**A comparison of birefringence and refractive index for crystals that contain beryllium**

Using PBEsol in VASP, the birefringence and refractive index were calculated for 18 crystals that contain beryllium, and these values make up the table below. The mean atomic mass in the table is not a result of the calculations, since it follows directly from the chemical formula.

| crystal | structure | birefringence, extraordinary less ordinary index | mean atomic mass (u) | long-wavelength refractive index |
|---|---|---|---|---|
| CaBe2N2 | P-3m1 | 0.14 | 17.22 | 2.398 |
| Be4CdSe2S3 | R3m | 0.09 | 40.26 | 2.444 |
| MgBe2N2 | P-3m1 | 0.07 | 14.07 | 2.159 |
| ZnBeSe2 | P3m1 | 0.07 | 58.08 | 2.570 |
| Zn2Be2SeS3 | P3m1 | 0.04 | 40.49 | 2.428 |
| BeSe | wurtzite | 0.03 | 43.99 | 2.474 |
| ZnBeSe2 | R3m | 0.03 | 58.08 | 2.583 |
| BeO | wurtzite | 0.02 | 12.51 | 1.767 |
| CsNaBeF4 | P6_3 | 0.01 | 34.41 | 1.390 |
| Be2TeSe | I-42d | 0.00 | 56.15 | 2.638 |
| Be2SeS | P-4m2 | 0.00 | 32.26 | 2.403 |
| BeO | zinc blende | 0.00 | 12.51 | 1.770 |
| BeS | rock salt | 0.00 | 20.54 | 3.031 |
| Mg3BeTe4 | P-43m | 0.00 | 74.04 | 2.475 |
| ZnBe3Se4 | P-43m | 0.00 | 51.04 | 2.531 |
| Be4Se3S | P-43m | 0.00 | 38.13 | 2.440 |
| ZnBe3O4 | I-42m | −0.01 | 19.55 | 1.865 |
| BeCd3S4 | I-42m | −0.02 | 59.31 | 2.477 |

In most cases, the crystals with a higher refractive index are also the ones whose mean atomic mass is higher, so the two properties tend to rise together. Not all crystals fit this pattern, as the case of BeS and BeSe shows: the refractive index of BeS is higher (3.031 against 2.474), while its mean atomic mass is lower (20.54 u against 43.99 u). With a refractive index of 2.428, Zn2Be2SeS3 is very close to Mg3BeTe4 at 2.475, yet the mean atomic mass of Zn2Be2SeS3 is 40.49 u compared with 74.04 u for Mg3BeTe4.